### Computed mean nearest-neighbour distance and density of states near the Fermi level, films with (001) faces

For each of 12 films with (001) faces, the mean nearest-neighbour distance and density of states near the Fermi level were calculated with PBEsol using GPAW and are given in the table below.

```
crystal	crystal structure	film	mean nearest-neighbour distance (Å)	DOS within 0.2 eV of the Fermi level (states/eV per atom)
VW2(001)	–	13 Å, W at the surface	2.591	0.69
Li(001)	fcc	6.5 Å	3.059	0.60
RhGe(001)	P2_13	9.7 Å	2.481	0.55
In4Au3Sn8(001)	–	10 Å, In at the surface	2.745	0.52
HfMoSi(001)	Pnma	16.3 Å	2.567	0.52
TiRuGe(001)	–	12 Å, Ti at the surface	2.584	0.47
AuSn4(001)	–	10 Å, Sn at the surface	2.776	0.45
CaBi2(001)	Cmcm	9.0 Å	3.114	0.43
ZnAlCu3(001)	–	8 Å, Zn at the surface	2.458	0.36
Cu(001)	fcc	5.3 Å	2.501	0.32
InN(001)	rock salt	14.0 Å	2.308	0.15
YBi(001)	rock salt	9.4 Å	3.063	0.15
```

Sorting by mean nearest-neighbour distance gives no clear ordering of the density of states near the Fermi level. The mean nearest-neighbour distance of RhGe(001), 2.481 Å, is close to that of Cu(001), 2.501 Å. Their densities of states near the Fermi level differ clearly: 0.55 states/eV per atom against 0.32 states/eV per atom.